This table gives calculated values of volume per atom and density for 10 crystals that contain hydrogen. The calculations were done with PET-OMat-S+D3(BJ) in UPET. Bear in mind that the mean atomic mass needs no calculation of this kind, since it comes straight from the formula. Whether every one of these crystals can be made is not something these calculations reveal, and some exist only on paper.

```json
[
  {"crystal": "CsRb3H4 (Pm-3m)", "mean atomic mass (u)": 49.2, "volume per atom (Å³)": 27.725, "density (g/cm³)": 2.945},
  {"crystal": "KH (rock salt)", "mean atomic mass (u)": 20.1, "volume per atom (Å³)": 21.767, "density (g/cm³)": 1.530},
  {"crystal": "CsKH2F4 (I422)", "mean atomic mass (u)": 31.3, "volume per atom (Å³)": 16.550, "density (g/cm³)": 3.136},
  {"crystal": "CsNaMnH6 (F-43m)", "mean atomic mass (u)": 24.1, "volume per atom (Å³)": 16.005, "density (g/cm³)": 2.500},
  {"crystal": "SrCaH4 (Pmn2_1)", "mean atomic mass (u)": 22.0, "volume per atom (Å³)": 12.844, "density (g/cm³)": 2.838},
  {"crystal": "MnH4Cl2O2 (C2/m)", "mean atomic mass (u)": 18.0, "volume per atom (Å³)": 12.559, "density (g/cm³)": 2.378},
  {"crystal": "SnH9C3Cl (P2_1/m)", "mean atomic mass (u)": 14.2, "volume per atom (Å³)": 11.656, "density (g/cm³)": 2.028},
  {"crystal": "H4SeC7 (Pbca)", "mean atomic mass (u)": 13.9, "volume per atom (Å³)": 11.453, "density (g/cm³)": 2.019},
  {"crystal": "H4CSN2 (Pnma)", "mean atomic mass (u)": 9.5, "volume per atom (Å³)": 10.346, "density (g/cm³)": 1.527},
  {"crystal": "NaBH4O4 (P2_1/c)", "mean atomic mass (u)": 10.2, "volume per atom (Å³)": 8.563, "density (g/cm³)": 1.975}
]
```

As a rule, crystals with a higher mean atomic mass also have a larger volume per atom, though there are exceptions. Compare CsNaMnH6 with KH. Although CsNaMnH6 has the higher mean atomic mass of the two (24.1 u and 20.1 u), its volume per atom of 16.005 Å³ is smaller than the 21.767 Å³ of KH. If we pick out the 3 crystals that contain caesium, their average volume per atom is 20.093 Å³. For the others, it is 12.741 Å³.